**Crystals of two elements: mean nearest-neighbour distance, density and formation energy**

Here are 16 crystals of two elements with their mean nearest-neighbour distance, density and formation energy. The values come from SevenNet-l3i5 calculations run in SevenNet. No calculation is behind the mean atomic mass. It is read off the formula.

| crystal | mean nearest-neighbour distance (Å) | density (g/cm³) | mean atomic mass (u) | formation energy (eV/atom) |
|---|---|---|---|---|
| NbPt8 (I4/mmm) | 2.781 | 19.142 | 183.73 | -0.39 |
| Fe4Ni3 (I4mm) | 2.483 | 8.324 | 57.07 | -0.03 |
| AuPb4 (Fd-3m) | 2.752 | 10.227 | 205.15 | 0.20 |
| PtO2 (Pnnm) | 2.036 | 11.228 | 75.69 | -0.45 |
| MnPd (CsCl type) | 2.709 | 8.759 | 80.68 | -0.22 |
| CuBi (NiAs type) | 2.711 | 10.358 | 136.26 | 0.11 |
| GaRu3 (P6_3/mmc) | 2.660 | 10.978 | 93.23 | 0.02 |
| ScPt (CsCl type) | 2.863 | 11.031 | 120.02 | -1.24 |
| FeNi3 (I4/mmm) | 2.489 | 8.785 | 57.98 | -0.08 |
| RhGe (P2_13) | 2.449 | 9.658 | 87.77 | -0.53 |
| Ga4N (Pm-3m) | 2.297 | 6.373 | 58.58 | 0.27 |
| Ca3Ag2 (P4/mbm) | 3.136 | 3.787 | 67.19 | -0.30 |
| MnSi (P6_3/mmc) | 2.253 | 4.176 | 41.51 | 0.20 |
| Al2Mo (antifluorite) | 2.654 | 4.326 | 49.97 | 0.55 |
| SeO3 (R-3c) | 1.851 | 5.378 | 31.74 | -0.14 |
| Al5Ni4 (I4/mmm) | 2.487 | 5.414 | 41.08 | -0.41 |

The largest mean nearest-neighbour distance belongs to Ca3Ag2 (3.136 Å), the smallest to SeO3 (1.851 Å). On the whole, mean atomic mass goes up with mean nearest-neighbour distance: where the mean nearest-neighbour distance is larger, the mean atomic mass tends to be higher too. This does not hold for Al2Mo and PtO2, though: the mean nearest-neighbour distance of Al2Mo is larger (2.654 Å compared with 2.036 Å), yet its mean atomic mass is lower than that of PtO2 (49.97 u compared with 75.69 u). AuPb4 and MnPd have nearly the same mean nearest-neighbour distance (2.752 Å and 2.709 Å) but clearly different values of mean atomic mass: 205.15 u and 80.68 u.